## Results for crystals that contain nitrogen: minimum direct gaps

We calculated the minimum direct gaps of 12 crystals that contain nitrogen. The calculations used r2SCAN and were run in VASP. Relaxation of the structures was done earlier, with PBE. The mean atomic mass comes from the formula, not from the calculations.

\begin{tabular}{lrrr}
\hline
crystal & structure & minimum direct gap (eV) & mean atomic mass (u) \\
\hline
Cu3Ag3N2 & P-4m2 & 0.733 & 67.8 \\
YIn2N3 & Immm & 0.945 & 60.1 \\
HfSiGeN4 & Cm & 1.965 & 47.9 \\
Zr2N2O & P1 & 2.335 & 45.3 \\
Al6As3P2N & P31m & 1.188 & 38.6 \\
YAl2Ga2N5 & Cm & 2.350 & 35.2 \\
Si5PbN8 & Pm & 1.980 & 32.8 \\
Sc4GaN5 & C2/m & 1.681 & 32.0 \\
Al3InN4 & C2/m & 3.602 & 31.5 \\
MgSiN2 & I-42d & 4.255 & 20.1 \\
Si2CN4 & Aea2 & 4.921 & 17.7 \\
AlB7N8 & Cm & 4.396 & 13.4 \\
\hline
\end{tabular}

Crystals with a higher mean atomic mass mostly have a smaller minimum direct gap. An exception to the trend: Zr2N2O has a higher mean atomic mass than Sc4GaN5 (45.3 u against 32.0 u), but a larger minimum direct gap (2.335 eV against 1.681 eV). The minimum direct gap is largest for Si2CN4 (4.921 eV) and smallest for Cu3Ag3N2 (0.733 eV).